Below you'll find the density of states near the Fermi level and Fermi velocity of 10 crystals that contain nickel. Everything was calculated in FLEUR at the PBEsol level. Before any of this, the crystal structures were relaxed using PBE. The mean atomic mass follows directly from the chemical formula, so no calculation was needed for it.

\begin{tabular}{lrrrr}
\hline
crystal & structure & DOS within 0.2 eV of the Fermi level (states/eV per atom) & mean atomic mass (u) & mean Fermi velocity (×10⁵ m/s) \\
\hline
MnCoNiPb & F-43m & 0.86 & 95 & 3.127 \\
Ni3Pt & Cmmm & 1.66 & 93 & 2.369 \\
FeNiPt2 & P4/mmm & 0.83 & 126 & 3.447 \\
NiH & rock salt & 0.42 & 30 & 4.089 \\
NiS & NiAs type & 0.66 & 45 & 3.338 \\
NiSi & rock salt & 0.59 & 43 & 7.947 \\
LiNiSn2 & P-3m1 & 0.46 & 76 & 7.071 \\
MnFeNi2 & C2/m & 1.55 & 57 & 2.154 \\
Al2NiCu & P4/mmm & 0.24 & 44 & 8.792 \\
MnCoNiPd & Pmm2 & 0.79 & 70 & 2.854 \\
\hline
\end{tabular}

Density of states near the Fermi level and Fermi velocity mostly pull in opposite directions in this table. One exception is NiSi against NiH: NiSi has the higher density of states near the Fermi level (0.59 states/eV per atom versus 0.42 states/eV per atom), but its Fermi velocity is higher, 7.947 ×10⁵ m/s versus 4.089 ×10⁵ m/s. The range of density of states near the Fermi level runs from 0.24 states/eV per atom for Al2NiCu up to 1.66 states/eV per atom for Ni3Pt.